## Table of density and volume per atom for crystals of space group P6_3/mmc

The table lists the density and volume per atom of 7 crystals of space group P6_3/mmc, as calculated with vdW-DF3-opt1 in Quantum ESPRESSO. No calculation is involved in the mean atomic mass, which is fixed by the formula.

| crystal | density (g/cm³) | mean atomic mass (u) | volume per atom (Å³) |
|---|---|---|---|
| TiTe2 | 6.20 | 101 | 27.0 |
| ZrNi2Sn | 8.74 | 82 | 15.5 |
| ZrAlNi2 | 6.84 | 59 | 14.3 |
| HgSe | 8.15 | 140 | 28.5 |
| BP | 2.01 | 21 | 17.3 |
| BN | 2.33 | 12 | 8.8 |
| Si | 2.30 | 28 | 20.2 |

- Crystals with a larger volume per atom mostly have a higher mean atomic mass as well.
- One exception is given by BP and ZrAlNi2, with values of volume per atom of 17.3 Å³ and 14.3 Å³ and values of mean atomic mass of 21 u and 59 u. Here the crystal with the larger volume per atom, BP, has the lower mean atomic mass.
- The volume per atom is largest for HgSe and smallest for BN, with values of 28.5 Å³ and 8.8 Å³ respectively.